rev-vdW-DF2 calculations in VASP 6.6.1 gave the band gap, mean nearest-neighbour distance, interlayer binding energy and layer spacing listed here for 6 sheets that contain tungsten.

```
crystal                     form  band gap (eV)  mean nearest-neighbour distance (Å)  binding energy of the two layers (J/m²)  layer spacing (Å)
WTeS          parallel, S over W           0.16                               2.5336                                    0.386             6.5927
WO2        turned 180°, O over W           1.23                               2.0509                                    0.297             5.0590
WTe2     turned 180°, Te over Te           1.13                               2.7346                                    0.228             7.7848
WSe2         parallel, Se over W           1.35                               2.5450                                    0.354             6.5602
WTeSe    turned 180°, Se over Te           0.83                               2.6148                                    0.239             7.4358
WS2           parallel, S over S           1.68                               2.4155                                    0.232             6.8070
```

Of all entries, WTeS has the highest interlayer binding energy, at 0.386 J/m², while WTe2 has the lowest, at 0.228 J/m². In most pairs of crystals, the one with the larger layer spacing has the lower interlayer binding energy. Compare WTeS and WO2: the layer spacing is 6.5927 Å against 5.0590 Å, so larger for WTeS, but the interlayer binding energy of WTeS, 0.386 J/m², is higher than the 0.297 J/m² of WO2.